Table of maximum gap near the Fermi level and distance to the site's neighbours for point defects in crystals that contain aluminium

Calculated values only: maximum gap near the Fermi level and distance to the site's neighbours of 10 point defects in crystals that contain aluminium, obtained with the unnamed plane-wave code at the PBE level.

```json
[
  {"crystal": "AlGaO3", "crystal structure": "R32", "defect": "4.17% N", "max. gap near the Fermi level (eV)": 2.44, "mean distance to neighbours (Å)": 1.9990},
  {"crystal": "Al3In2As5", "crystal structure": "C2", "defect": "Ga-doped, cell of 30 atoms", "max. gap near the Fermi level (eV)": 0.69, "mean distance to neighbours (Å)": 2.4979},
  {"crystal": "InAlN2", "crystal structure": "Cm", "defect": "C-doped, cell of 36 atoms", "max. gap near the Fermi level (eV)": 0.39, "mean distance to neighbours (Å)": 2.0459},
  {"crystal": "Sr4TaAlO8", "crystal structure": "C2/m", "defect": "6.25% N", "max. gap near the Fermi level (eV)": 2.37, "mean distance to neighbours (Å)": 2.0441},
  {"crystal": "Al6As3P2N", "crystal structure": "P31m", "defect": "Sn-doped, cell of 36 atoms", "max. gap near the Fermi level (eV)": 0.57, "mean distance to neighbours (Å)": 2.3450},
  {"crystal": "Al2In2As3P", "crystal structure": "Fmm2", "defect": "25% Hg", "max. gap near the Fermi level (eV)": 0.39, "mean distance to neighbours (Å)": 2.6412},
  {"crystal": "YSc2Al2InN6", "crystal structure": "P1", "defect": "5.56% C", "max. gap near the Fermi level (eV)": 1.78, "mean distance to neighbours (Å)": 2.1602},
  {"crystal": "Y2Al2GaInN6", "crystal structure": "P1", "defect": "16.7% Ti", "max. gap near the Fermi level (eV)": 2.25, "mean distance to neighbours (Å)": 1.9944},
  {"crystal": "Al5Sb2As2P", "crystal structure": "Cm", "defect": "Ge-doped, cell of 30 atoms", "max. gap near the Fermi level (eV)": 0.70, "mean distance to neighbours (Å)": 2.4901},
  {"crystal": "Be2Al3GaO8", "crystal structure": "Pm", "defect": "Ge-doped, cell of 42 atoms", "max. gap near the Fermi level (eV)": 2.90, "mean distance to neighbours (Å)": 1.8928}
]
```

Broadly, where the distance to the site's neighbours is larger, the maximum gap near the Fermi level is smaller. Compare Ge-doped Al5Sb2As2P with C-doped InAlN2. The distance to the site's neighbours of Ge-doped Al5Sb2As2P is 2.4901 Å, that of C-doped InAlN2 2.0459 Å, and yet the maximum gap near the Fermi level of Ge-doped Al5Sb2As2P (0.70 eV) is larger than that of C-doped InAlN2 (0.39 eV).

Averaged over the 4 crystals that contain arsenic, the distance to the site's neighbours is 2.4935 Å, against 2.0227 Å for the rest. With distances to the site's neighbours of 2.0459 Å and 2.0441 Å, C-doped InAlN2 and Sr4TaAlO8 with 6.25% N are close, but their maximum gaps near the Fermi level of 0.39 eV and 2.37 eV are not. Between Ge-doped Be2Al3GaO8 (1.8928 Å) and Al2In2As3P with 25% Hg (2.6412 Å) lies the whole spread of distance to the site's neighbours in this table.